This table gives calculated maximum gap near the Fermi level and defect formation energy for 12 point defects in crystals that contain silicon. All values come from PBEsol calculations that we run in VASP.

| crystal | crystal structure | defect | max. gap near the Fermi level (eV) | defect formation energy (eV) |
|---|---|---|---|---|
| Sc2Si2O7 | C2/m | Sc-on-Si antisite, cell of 33 atoms | 4.433 | 2.791 |
| TiSiN2O | Cc | O vacancy, cell of 29 atoms | 1.671 | 5.619 |
| Si3N4 | I-43d | Si-on-N antisite, cell of 28 atoms | 1.792 | 5.776 |
| SiO2 | P4_12_12 | He interstitial, cell of 25 atoms | 5.723 | 0.205 |
| Si3Ge3N8 | P-6 | Si-on-N antisite (next to 2 Ge and 1 Si), cell of 28 atoms | 2.058 | 5.686 |
| Si3Ge2SnN8 | C2 | Si-on-Ge antisite, cell of 28 atoms | 2.357 | −2.254 |
| ZnSiAs2 | I-42d | Si vacancy, −1% biaxial strain in the (001) plane, cell of 31 atoms | 0.731 | 3.016 |
| Mg2SiSnN4 | I-4 | Si-on-Sn antisite, cell of 32 atoms | 2.249 | −2.894 |
| Si7Ge | C2/m | Ge-on-Si antisite (site 1 of 7), cell of 32 atoms | 0.489 | 0.029 |
| Si3GeO8 | P-4 | O vacancy (next to 1 Ge and 1 Si), cell of 23 atoms | 4.959 | 3.853 |
| Si5Ge | C2/m | Li interstitial, cell of 25 atoms | 0.473 | 0.095 |
| SiC | P3m1 | C vacancy (site 2 of 5), cell of 39 atoms | 0.618 | 3.440 |

We find no clear connection between the maximum gap near the Fermi level and the defect formation energy of these crystals. At 5.776 eV, the defect formation energy of the Si-on-N antisite in Si3N4 is the highest defect formation energy in the table. The lowest defect formation energy belongs to the Si-on-Sn antisite in Mg2SiSnN4, with −2.894 eV. The defect energies assume neutral defects and atoms exchanged with the pure elements.